The following 13 crystals that contain phosphorus are listed with their density, formation energy and mean nearest-neighbour distance, as calculated in the unnamed code with PBE+D3(BJ). Mean atomic mass is fixed by the formula and is not a calculated quantity.

<table>
<tr><th>crystal</th><th>structure</th><th>density (g/cm³)</th><th>formation energy (eV/atom)</th><th>mean atomic mass (u)</th><th>mean nearest-neighbour distance (Å)</th></tr>
<tr><td>MoPBr</td><td>P6_3mc</td><td>6.27</td><td>-0.312</td><td>69</td><td>2.488</td></tr>
<tr><td>Cu2WP2Cl2</td><td>Fmm2</td><td>4.95</td><td>-0.049</td><td>63</td><td>2.273</td></tr>
<tr><td>NbPCl</td><td>P-6m2</td><td>4.90</td><td>-0.534</td><td>53</td><td>2.531</td></tr>
<tr><td>MgTiP2Se6</td><td>C2</td><td>4.48</td><td>-0.540</td><td>61</td><td>2.329</td></tr>
<tr><td>ZrP5</td><td>Cmcm</td><td>4.20</td><td>-0.496</td><td>41</td><td>2.335</td></tr>
<tr><td>InB3P2N2</td><td>Pmm2</td><td>3.63</td><td>0.249</td><td>30</td><td>1.642</td></tr>
<tr><td>AsPS3</td><td>P2_1/c</td><td>3.09</td><td>-0.228</td><td>40</td><td>2.169</td></tr>
<tr><td>Al2PN</td><td>P3m1</td><td>3.04</td><td>-0.491</td><td>25</td><td>2.106</td></tr>
<tr><td>NbPS4</td><td>I-4</td><td>2.98</td><td>-0.410</td><td>42</td><td>2.174</td></tr>
<tr><td>Al4B4P5N3</td><td>Imm2</td><td>2.58</td><td>-0.278</td><td>22</td><td>1.782</td></tr>
<tr><td>ScB5P6</td><td>Amm2</td><td>2.54</td><td>0.185</td><td>24</td><td>1.900</td></tr>
<tr><td>AlB3P2N2</td><td>Pmm2</td><td>2.45</td><td>-0.186</td><td>19</td><td>1.605</td></tr>
<tr><td>BP</td><td>Fmm2</td><td>2.18</td><td>0.022</td><td>21</td><td>1.845</td></tr>
</table>

The density of MoPBr, 6.27 g/cm³, is the highest in the table. That of BP, 2.18 g/cm³, is the lowest. In most cases, the higher the mean atomic mass, the higher the density. Compare NbPS4 and InB3P2N2: mean atomic mass 42 u against 30 u, density 2.98 g/cm³ against 3.63 g/cm³. Here the higher mean atomic mass comes with a density that is lower. NbPS4 has heavier atoms than InB3P2N2 yet the lower density. With density equal to mean atomic mass over volume per atom, the explanation is the space each atom of NbPS4 occupies, 23.43 Å³ against 13.58 Å³. Crystals that contain boron (5 of them) average 2.68 g/cm³ in density. The remaining crystals average 4.24 g/cm³.